### Minimum optical phonon frequency, longitudinal speed of sound and Debye temperature in a set of crystals of space group C222

Using MACE with MACE-MPA-0, the minimum optical phonon frequency, longitudinal speed of sound and Debye temperature of 15 crystals of space group C222 were calculated, and they are listed in the following table.

| crystal | min. optical phonon at Γ (cm⁻¹) | longitudinal speed of sound (km/s) | elastic Debye temperature (K) |
|---|---|---|---|
| NbCr2Si6 | 180.8 | 8.8 | 735.3 |
| Al3P2N | 117.9 | 7.9 | 531.5 |
| Ti2NbSi4Ge2 | 145.2 | 7.7 | 613.2 |
| Ti2VSi4Ge2 | 139.2 | 7.6 | 627.9 |
| Ta2WMoSi8 | 95.2 | 7.3 | 586.7 |
| Ti2TaSi4Ge2 | 129.1 | 7.1 | 567.2 |
| Zr2HfSiO8 | 88.3 | 6.7 | 431.9 |
| Al8Cu3Ru | 73.4 | 6.2 | 419.6 |
| Hf2TiRuO8 | 61.8 | 5.8 | 388.8 |
| Al8Cu3Ag | 65.1 | 5.5 | 348.3 |
| ZrHf3O8 | 99.9 | 5.5 | 334.8 |
| Al8NiRhIr2 | 54.3 | 4.8 | 392.1 |
| GaInSb2 | 30.4 | 3.2 | 177.4 |
| In4AuPdSb4 | 24.6 | 2.8 | 128.3 |
| In8AgAu | 29.2 | 2.4 | 89.5 |

- The minimum optical phonon frequency of NbCr2Si6, 180.8 cm⁻¹, is the highest value in the table, and that of In4AuPdSb4, 24.6 cm⁻¹, is the lowest.
- Crystals with a higher longitudinal speed of sound mostly have a higher minimum optical phonon frequency as well.
- Compared with ZrHf3O8, Al8Cu3Ru has a higher longitudinal speed of sound (6.2 km/s against 5.5 km/s) but a lower minimum optical phonon frequency (73.4 cm⁻¹ against 99.9 cm⁻¹), which runs against the trend.
- For Ti2VSi4Ge2 139.2 cm⁻¹, Ti2NbSi4Ge2 145.2 cm⁻¹, Ti2TaSi4Ge2 129.1 cm⁻¹, one element goes down its group from crystal to crystal, yet the minimum optical phonon frequency rises at some steps and falls at others.
- Taking the 3 crystals that contain indium separately, their mean minimum optical phonon frequency is 28.1 cm⁻¹, compared with 104.2 cm⁻¹ for the remaining crystals.

Not all of these crystals are known to be makeable, since some exist only on paper, and calculations of this kind do not settle the question.